Here we have calculated the defect formation energy and outward shift of the neighbours for 6 point defects in crystals that contain tin, using PET-MAD-S 1.6 as the method and UPET 0.3.1 as the program, and collected the results in a table.

```
crystal   crystal structure                                             defect  defect formation energy (eV)  mean outward shift of neighbours (Å)
Ge7Sn                  P3m1         Ge vacancy (site 4 of 7), cell of 31 atoms                          2.61                                -0.284
SnP               rock salt                 P-on-Sn antisite, cell of 32 atoms                          0.34                                -0.105
PbSnS2                 R-3m                Sn-on-Pb antisite, cell of 28 atoms                          0.55                                -0.056
CuAuSn2                P3m1  Cu-on-Sn antisite (site 4 of 6), cell of 36 atoms                          1.25                                -0.054
Zr6AlSn                Pm-3                Zr-on-Sn antisite, cell of 32 atoms                          2.06                                 0.013
SnSb2Te4                  –         Te-on-Sn antisite, sheet, cell of 28 atoms                          1.27                                 0.034
```

If we sort the table by outward shift of the neighbours, the Te-on-Sn antisite in SnSb2Te4 comes out on top with 0.034 Å, and the Ge vacancy in Ge7Sn sits at the bottom with -0.284 Å. Knowing the defect formation energy of a crystal in this table does not tell us much about its outward shift of the neighbours, since the two show no clear relation here.

We treat every defect as neutral, and the energies assume that atoms are exchanged with the pure elements.